Formation energy, bulk modulus and shear modulus of crystals that contain palladium

Calculations with MACE-MPA-0 in MACE provide the formation energy, bulk modulus and shear modulus of the 13 crystals that contain palladium shown in the table below.

| crystal | structure | formation energy (eV/atom) | bulk modulus (GPa) | shear modulus (GPa) |
|---|---|---|---|---|
| Co8PdRu | P2/c | 0.1136 | 190.4 | 97.0 |
| Fe2Co2NiPd | P4/mmm | 0.0363 | 167.5 | 54.1 |
| Pd4Se5S3 | R3 | -0.2327 | 69.9 | 22.3 |
| CuPdSn2 | P-3m1 | -0.2701 | 81.4 | 22.1 |
| Pd3PtSi8 | C2/m | -0.3024 | 151.5 | 48.3 |
| Co2PdSi6 | Immm | -0.3903 | 164.2 | 39.4 |
| Ni2Pd4GeSn2 | Pm | -0.3918 | 130.6 | 27.4 |
| Zn4Ni2PdPt | Pmmm | -0.3944 | 141.0 | 46.2 |
| Pd4SeO3 | I-42m | -0.4130 | 114.9 | 26.1 |
| AuPd3Sn4 | C2/m | -0.4354 | 86.4 | 23.0 |
| ScCoPd | Imma | -0.4765 | 115.1 | 44.0 |
| Ti5NiPd2Si8 | Pm | -0.5311 | 123.2 | 37.9 |
| NiPd2Ir5Si8 | Cm | -0.6559 | 183.8 | 83.9 |

No clear relation between the formation energy and the bulk modulus is evident in this table. The mean formation energy is -0.1792 eV/atom among the 4 crystals that contain cobalt and -0.4030 eV/atom among those that do not. The formation energy is highest for Co8PdRu, at 0.1136 eV/atom, and lowest for NiPd2Ir5Si8, at -0.6559 eV/atom.